Mean nearest-neighbour distance, density and band gap in crystals that contain selenium, calculated values

Calculated data: mean nearest-neighbour distance, density and band gap of 14 crystals that contain selenium. Method: PBEsol. Program: VASP. Mean atomic mass does not depend on the calculations. The formula fixes it.

| crystal | mean nearest-neighbour distance (Å) | density (g/cm³) | mean atomic mass (u) | band gap (eV) |
|---|---|---|---|---|
| Sn5TeSe2S2 (Imm2) | 2.90 | 5.97 | 94.32 | 0.000 |
| ZnWSe4 (P-42_1m) | 2.43 | 7.11 | 94.18 | 0.000 |
| NiCuSe2 (P3m1) | 2.32 | 6.47 | 70.05 | 0.000 |
| Cd4Te3Se (P4/mmm) | 2.89 | 7.29 | 113.93 | 0.000 |
| Sr3Ga2Se6 (I4/mmm) | 2.63 | 4.92 | 79.65 | 0.000 |
| Cd4TeSe2S (Pmmm) | 2.76 | 6.96 | 95.91 | 0.000 |
| ZrSe (rock salt) | 2.71 | 7.11 | 85.10 | 0.000 |
| Cu2GeSe3 (Imm2) | 2.37 | 5.70 | 72.77 | 0.000 |
| Mg3Te2Se (P-6m2) | 2.87 | 4.63 | 67.85 | 0.448 |
| Zn5PbSe4S2 (Cm) | 2.41 | 5.47 | 76.18 | 0.826 |
| Zn6Te5Se (P31m) | 2.55 | 5.68 | 92.44 | 1.080 |
| TaPSe2O2 (Pm) | 2.08 | 5.73 | 66.98 | 1.566 |
| Cs2SeCl6 (Fm-3m) | 2.68 | 3.43 | 61.94 | 2.605 |
| Rb4ZrSe4 (P-43m) | 2.94 | 3.75 | 83.22 | 2.628 |

There is a tendency here. Crystals with a higher density usually have a smaller band gap. An example that breaks the trend is TaPSe2O2, whose density of 5.73 g/cm³ is higher than the 4.92 g/cm³ of Sr3Ga2Se6, but whose band gap of 1.566 eV is larger than the 0.000 eV of Sr3Ga2Se6. Cd4Te3Se has the highest density in the table, 7.29 g/cm³. Cs2SeCl6 has the lowest density, 3.43 g/cm³.

Calculated with PBEsol, band gaps usually come out too small compared with measurement. These calculations do not show whether all of these crystals can be made. Some exist only on paper.